For 16 crystals of space group P2_1/c, the formation energy and volume per atom were calculated with PBE using GPAW, and the results are collected in the following table.

| crystal | formation energy (eV/atom) | volume per atom (Å³) |
|---|---|---|
| Cs2Se | -1.066 | 46.51 |
| K2SnCl6 | -1.521 | 30.80 |
| SrCa2MgSi2 | -0.381 | 27.46 |
| SnPSe3 | -0.249 | 27.18 |
| GeSnN2 | 0.129 | 17.05 |
| PdPtGe2 | -0.467 | 16.72 |
| Pb2O3 | -0.963 | 16.20 |
| Sn2O3 | -1.412 | 14.45 |
| CdGeN2 | 0.135 | 14.45 |
| ZrHfO4 | -3.426 | 12.93 |
| Na2TaSbO6 | -2.092 | 11.92 |
| NbInO4 | -2.103 | 11.66 |
| Ge2O3 | -1.326 | 11.37 |
| ScNbO4 | -2.926 | 11.12 |
| NbVO4 | -2.304 | 10.22 |
| TiO2 | -2.965 | 9.97 |

In these crystals, a larger volume per atom generally goes along with a higher formation energy. Comparing K2SnCl6 with CdGeN2 shows a departure from the tendency: K2SnCl6 has the larger volume per atom (30.80 Å³ versus 14.45 Å³) but the lower formation energy (-1.521 eV/atom versus 0.135 eV/atom).

Averaged over the 9 crystals that contain oxygen, the formation energy is -2.169 eV/atom, compared with -0.489 eV/atom for the others. The two ends of the range in formation energy are marked by CdGeN2, with 0.135 eV/atom, and by ZrHfO4, with -3.426 eV/atom.